Computed surface energy and mean nearest-neighbour distance across films with (010) faces

For 17 films with (010) faces I computed the surface energy and mean nearest-neighbour distance with PET-MAD-S 1.6 in UPET 0.3.1, and the results are collected in the table below.

| crystal | crystal structure | film | surface energy (J/m²) | mean nearest-neighbour distance (Å) |
|---|---|---|---|---|
| HfTiS4(010) | Cmmm | 16.8 Å | 0.269 | 2.376 |
| LaSeBr(010) | Pnma | 6.8 Å | 0.328 | 2.920 |
| BiSb(010) | P2_1/m | 9.0 Å | 0.384 | 2.904 |
| NaNO2(010) | Imm2 | 8.1 Å | 0.428 | 1.529 |
| Cu2GeS3(010) | Cc | 11.1 Å | 0.477 | 2.229 |
| In3SbAsP(010) | Imm2 | 8.7 Å | 0.533 | 2.619 |
| SrCaCd4Sb4(010) | C2/m | 7.0 Å | 0.592 | 2.928 |
| Mg3ZnIn2(010) | P-62m | 14.9 Å | 0.639 | 2.951 |
| V2O5(010) | Pmmn | 17.5 Å | 0.730 | 1.686 |
| BaCa2F6(010) | Immm | 11.7 Å | 0.935 | 2.423 |
| SnO2(010) | Pbcn | 11.7 Å | 1.608 | 2.011 |
| MoAs(010) | Pnma | 10.1 Å | 1.726 | 2.477 |
| Mo2Si3Ge(010) | Amm2 | 9.1 Å | 1.999 | 2.542 |
| ZrHfN(010) | Cmmm | 3.8 Å | 2.208 | 2.217 |
| TaNbSi2(010) | Amm2 | 4.9 Å | 2.291 | 2.580 |
| TaMo(010) | Cmmm | 11.7 Å | 2.643 | 2.732 |
| Si2GeN4(010) | P2_1/m | 4.5 Å | 2.841 | 1.690 |

There is no obvious connection between the mean nearest-neighbour distance and the surface energy across these crystals. Mg3ZnIn2(010) has the largest mean nearest-neighbour distance in the table at 2.951 Å, while NaNO2(010) has the smallest at 1.529 Å. V2O5(010) and Si2GeN4(010) have nearly the same mean nearest-neighbour distance (1.686 Å and 1.690 Å), yet their surface energy differs clearly, at 0.730 J/m² and 2.841 J/m².